Table of elastic constant C33 and elastic constant C11 for crystals that contain scandium

Here you'll find 15 crystals that contain scandium. For each, the elastic constant C33 and elastic constant C11 were calculated with PBEsol in VASP 6.6.1.

```
crystal,C33 (GPa),C11 (GPa)
Y2ScAlO6 (R-3),243.4,338
LiScS2 (R-3m),92.6,138
ScInN2 (I4_1/amd),326.2,310
ScC2 (P6/mmm),337.6,568
RbScSe2 (R-3m),83.3,79
Sc2AlCo (P4/mmm),102.7,163
LaScAl2O6 (P-3m1),279.6,229
Y3ScB8 (P6/mmm),349.9,403
YScAl2N4 (P-42m),205.2,194
MgScS2I (I-4m2),89.0,61
ScNbC2 (R-3m),435.5,476
RbScS2 (R-3m),103.3,96
Y2ScAlN4 (R3m),396.1,342
LuScO3 (P-3m1),212.4,289
Y2Sc3N5 (I4/mmm),383.3,377
```

The highest elastic constant C33 in the table belongs to ScNbC2, at 435.5 GPa, and the lowest elastic constant C33 belongs to RbScSe2, at 83.3 GPa. On the whole, a higher elastic constant C11 goes along with a higher elastic constant C33 in this table. Compare ScC2 with Y2ScAlN4. Although the elastic constant C11 of ScC2 is higher (568 GPa against 342 GPa), its elastic constant C33 is lower, at 337.6 GPa against 396.1 GPa.